### Calculated formation energy, maximum atomic spin moment and Fermi velocity of crystals of the CsCl type

The table below lists the formation energy, maximum atomic spin moment and Fermi velocity of 11 crystals of the CsCl type, all calculated with PBE in VASP 6.6.1.

| crystal | formation energy (eV/atom) | max. spin moment of an atom (μB) | mean Fermi velocity (×10⁵ m/s) |
|---|---|---|---|
| MnRh | -0.182 | 3.48 | 3.9 |
| NbCo | -0.059 | 1.46 | 3.9 |
| IrRu | 0.600 | 0.58 | 3.5 |
| CuRh | 0.157 | 0.81 | 3.2 |
| CrSi | -0.047 | 1.23 | 3.2 |
| CoRu | 0.335 | 1.40 | 3.1 |
| CoRh | 0.165 | 2.10 | 3.1 |
| RhRu | 0.516 | 0.48 | 3.1 |
| MnFe | 0.092 | 1.64 | 3.0 |
| DyBi | -0.655 | 4.46 | 1.0 |
| SmCd | -0.363 | 5.52 | 0.9 |

The highest formation energy in the table belongs to IrRu, at 0.600 eV/atom, and the lowest to DyBi, at -0.655 eV/atom. There is a tendency, rather than a strict rule, for a higher formation energy to accompany a smaller maximum atomic spin moment. Compare CoRh with CrSi. The formation energy is 0.165 eV/atom for CoRh and -0.047 eV/atom for CrSi, so CoRh has the higher formation energy, but its maximum atomic spin moment is larger: 2.10 μB against 1.23 μB. The 3 crystals that contain ruthenium have a mean formation energy of 0.484 eV/atom, the others a mean of -0.112 eV/atom.